Band gaps, crystals that contain cadmium

Band gaps were calculated for 14 crystals that contain cadmium with HSE06@PBE in GPAW 26.7.0 and are collected below. Structures relaxed beforehand with r2SCAN. The mean atomic mass column comes from the formula, not from the calculations.

```
crystal,band gap (eV),mean atomic mass (u)
Mg3CdF8 (P2/m),6.953,28
MgCdHg2Te4 (Pmm2),0.981,131
Li4CdP2 (R-3m),1.210,29
MgZnCd2O4 (Pm),2.036,47
Cs2CdCl4 (I4/mmm),4.368,74
MgZn6CdO8 (Cm),2.532,41
Mg3Be3Cd2S8 (Cmm2),3.866,36
Cd4SeS3 (P3m1),1.625,78
CdTe (wurtzite),1.372,120
ZnIn4CdSe8 (C2),1.745,91
ZnCd3HgSe5 (Cm),1.078,100
Cd2TeSe (R3m),0.849,108
ZnCd2HgTe4 (Pm),1.058,125
Cd6Te4SeS (P3),1.090,108
```

Crystals with a larger band gap mostly have a lower mean atomic mass. Cs2CdCl4 and Li4CdP2 go against the trend. Band gap: 4.368 eV and 1.210 eV. Mean atomic mass: 74 u and 29 u, so the mean atomic mass of Cs2CdCl4 is higher.